Volume per atom, formation energy and band gap of crystals of three elements

For 13 crystals of three elements I have put together the volume per atom, formation energy and band gap below. None of these numbers are measured. They come from rSCAN calculations run in GPAW. I should add that the mean atomic mass was not calculated in the runs. You get it from the formula alone.

| crystal | volume per atom (Å³) | formation energy (eV/atom) | band gap (eV) | mean atomic mass (u) |
|---|---|---|---|---|
| NiRuSi (half-Heusler) | 13.658 | 0.0538 | 0.00 | 63 |
| NbAlRu2 (Heusler) | 14.552 | -0.7311 | 0.00 | 81 |
| AlCuRu (half-Heusler) | 14.861 | 0.1940 | 0.00 | 64 |
| AlSbP2 (P3m1) | 26.508 | -0.1458 | 0.00 | 53 |
| ZnAlCo (half-Heusler) | 14.530 | 0.0776 | 0.00 | 50 |
| TaNbAs2 (Imm2) | 17.425 | -0.7348 | 0.00 | 106 |
| Hf2SiN4 (spinel) | 11.517 | -1.4191 | 0.00 | 63 |
| HfRhBi (half-Heusler) | 21.698 | -0.7393 | 0.59 | 163 |
| AlGa5As6 (P3m1) | 22.905 | -0.4911 | 1.06 | 69 |
| HfRhSb (half-Heusler) | 20.517 | -1.0491 | 1.23 | 134 |
| BaTiO3 (cubic perovskite) | 12.794 | -3.3687 | 2.13 | 47 |
| KLi7O4 (P-43m) | 10.050 | -1.6360 | 4.55 | 13 |
| YGaO3 (R-3c) | 11.059 | -2.9595 | 4.65 | 41 |

The mean atomic mass and the volume per atom mostly move together in this table, with a higher mean atomic mass usually meaning a larger volume per atom. The tendency does not hold for NbAlRu2 and AlSbP2. Although NbAlRu2 has a higher mean atomic mass (81 u against 53 u), its volume per atom (14.552 Å³) is smaller than that of AlSbP2 (26.508 Å³). Hf2SiN4 and ZnAlCo go against the trend as well. The mean atomic mass of Hf2SiN4 is higher (63 u compared with 50 u), but its volume per atom (11.517 Å³) is smaller than that of ZnAlCo (14.530 Å³). Averaged over the 3 crystals that contain oxygen, the volume per atom is 11.301 Å³. For the remaining crystals the mean is 17.817 Å³.